Crystals that contain lead: calculated density and volume per atom

Listed below are the density and volume per atom of 8 crystals that contain lead, as calculated using LDA and the VASP code. Unlike the other columns, the mean atomic mass is determined by the formula alone and is not a result of the calculations.

| crystal | mean atomic mass (u) | density (g/cm³) | volume per atom (Å³) |
|---|---|---|---|
| Mg2PbN2 (P-3m1) | 56.8 | 6.73 | 14.0 |
| FePbO3 (cubic perovskite) | 62.2 | 9.68 | 10.7 |
| PbO2 (I4_1/amd) | 79.7 | 8.44 | 15.7 |
| PbS (NiAs type) | 119.6 | 7.87 | 25.2 |
| CaPb (P4/mmm) | 123.6 | 7.49 | 27.4 |
| La3PbC (Pm-3m) | 127.2 | 7.87 | 26.9 |
| PbSe (CsCl type) | 143.1 | 9.60 | 24.7 |
| PbSb (rock salt) | 164.5 | 9.14 | 29.9 |

The largest volume per atom in the table is that of PbSb, at 29.9 Å³, whereas FePbO3, at 10.7 Å³, has the smallest. Crystals with a higher mean atomic mass tend to have a larger volume per atom as well. An exception is PbSe: its mean atomic mass (143.1 u) is higher than that of CaPb (123.6 u), yet its volume per atom (24.7 Å³) is smaller than that of CaPb (27.4 Å³).